Longitudinal speed of sound, mean nearest-neighbour distance and bulk modulus for crystals of two elements

These are my r2SCAN results from the unnamed code for 8 crystals of two elements, listing the longitudinal speed of sound, mean nearest-neighbour distance and bulk modulus of each.

| crystal | structure | longitudinal speed of sound (km/s) | mean nearest-neighbour distance (Å) | bulk modulus (GPa) |
|---|---|---|---|---|
| Si5Sn | P3m1 | 7.03 | 2.3882 | 83 |
| NbGe2 | I4/mmm | 6.26 | 2.7700 | 151 |
| TiZn2 | cubic Laves | 5.79 | 2.6457 | 119 |
| SiGe5 | P-3m1 | 5.64 | 2.4258 | 76 |
| Al3Ag | I4/mmm | 5.31 | 2.8590 | 94 |
| PaN | rock salt | 5.21 | 2.4732 | 233 |
| HfNi2 | cubic Laves | 5.13 | 2.5666 | 194 |
| NbPt3 | Cu3Au type | 4.55 | 2.8100 | 269 |

As a rough trend, the entries with a higher bulk modulus have a lower longitudinal speed of sound. One case that doesn't fit is NbGe2 compared with SiGe5. The bulk modulus of NbGe2 is 151 GPa and that of SiGe5 is 76 GPa, but the longitudinal speed of sound of NbGe2 (6.26 km/s) is higher than the 5.64 km/s of SiGe5.